**Calculated density of states near the Fermi level, work function and surface energy for films with (10-10) faces**

Below are 19 films with (10-10) faces with their density of states near the Fermi level, work function and surface energy. Each value was calculated in GPAW 26.7.0 with r2SCAN.

| crystal | crystal structure | film | DOS within 0.2 eV of the Fermi level (states/eV per atom) | work function (eV) | surface energy (J/m²) |
|---|---|---|---|---|---|
| AlP(10-10) | NiAs type | 18.6 Å | 0.1 | 5.944 | 1.163 |
| Ta5NbN6(10-10) | P-62m | 13.5 Å | 0.2 | 4.643 | 3.334 |
| LiC6(10-10) | P6/mmm | 11.2 Å | 0.3 | 5.661 | 4.040 |
| HfTiN2(10-10) | P-3m1 | 8.9 Å | 0.3 | 3.857 | 2.587 |
| Ta2NbC3(10-10) | P-3m1 | 10.9 Å | 0.4 | 4.221 | 3.350 |
| ZnGaAu(10-10) | P-62m | 6.3 Å | 0.4 | 4.456 | 0.865 |
| NiCuSb2(10-10) | P-3m1 | 14.0 Å | 0.4 | 4.592 | 0.726 |
| PdTe(10-10) | NiAs type | 14.4 Å | 0.5 | 4.939 | 0.457 |
| WB2(10-10) | P6_3/mmc | 5.0 Å | 0.5 | 4.562 | 2.737 |
| TiMoC2(10-10) | R-3m | 5.3 Å | 0.5 | 4.155 | 3.208 |
| VMoN2(10-10) | P-3m1 | 4.8 Å | 0.5 | 4.543 | 2.166 |
| RhPb(10-10) | P6/mmm | 11.4 Å | 0.5 | 4.105 | 1.114 |
| NbS(10-10) | NiAs type | 8.5 Å | 0.6 | 4.196 | 0.977 |
| CoCuSn2(10-10) | P-3m1 | 13.8 Å | 0.6 | 4.375 | 1.171 |
| ZrAlNi(10-10) | P-62m | 5.9 Å | 0.8 | 3.608 | 2.287 |
| Hf(10-10) | hcp | 16.4 Å | 1.0 | 3.884 | 2.067 |
| YOs2(10-10) | P6_3/mmc | 13.6 Å | 1.1 | 3.123 | 2.233 |
| Mg2Sc(10-10) | P6_3/mmc | 8.3 Å | 1.2 | 3.566 | 0.917 |
| Sr(10-10) | hcp | 3.6 Å | 1.5 | 2.586 | 0.402 |

Sorting by density of states near the Fermi level roughly reverses the order by work function. Crystals with a higher density of states near the Fermi level mostly have a smaller work function. The trend does not hold for PdTe(10-10) and HfTiN2(10-10). Density of states near the Fermi level: 0.5 states/eV per atom for PdTe(10-10), 0.3 states/eV per atom for HfTiN2(10-10). Work function: 4.939 eV for PdTe(10-10), 3.857 eV for HfTiN2(10-10). So PdTe(10-10) has the higher density of states near the Fermi level, but its work function is larger.